The table below lists the electron affinity, effective hole mass and minimum direct gap of 6 sheets that contain selenium, all calculated with PBE in CP2K.

```
crystal,electron affinity (eV),hole mass (mₑ),minimum direct gap (eV)
Sn2SeS,3.354,0.3,1.238
Zr3Se5S,5.200,0.2,1.196
PtSnSe3S,4.600,0.4,1.154
GaSb3Te4Se2,4.220,0.5,0.605
Bi4Sb2Se9,5.281,0.8,0.799
Hf3Se5S,5.045,0.2,1.604
```

There is a general tendency for the effective hole mass to be smaller where the minimum direct gap is larger. A counterexample is Sn2SeS, whose minimum direct gap (1.238 eV) is larger than that of Zr3Se5S (1.196 eV) but whose effective hole mass (0.3 mₑ) is larger than the value for Zr3Se5S (0.2 mₑ).